The table lists Debye temperature, Young's modulus and elastic constant C12 for 9 crystals of two elements. All values were calculated at the PET-OMAD-S level with UPET 0.3.1.

```
crystal             elastic Debye temperature (K)  Young's modulus (GPa)  C12 (GPa)
WAs (I4_1md)                               311.00                 199.44      204.2
InPt3 (Cu3Au type)                         243.87                 166.65      175.9
BeS (zinc blende)                          694.35                 153.19       63.3
NbC (zinc blende)                          413.93                 152.47      180.2
GaRh (P2_13)                               323.89                 151.56      136.5
Al3Ag (P4/mmm)                             353.67                  92.55       73.8
SrZn5 (P6/mmm)                             291.83                  86.67       41.5
Ga4Ag3 (I4/mmm)                            121.13                  20.59       60.9
Na2Tl (P6/mmm)                             135.46                  19.87       11.9
```

Among the crystals listed, Young's modulus is highest for WAs and lowest for Na2Tl, with 199.44 GPa and 19.87 GPa respectively. Crystals with a higher elastic constant C12 tend to have a higher Young's modulus. The tendency does not hold for GaRh compared with BeS. Although GaRh has the higher elastic constant C12 (136.5 GPa, against 63.3 GPa for BeS), its Young's modulus of 151.56 GPa is lower than the 153.19 GPa of BeS.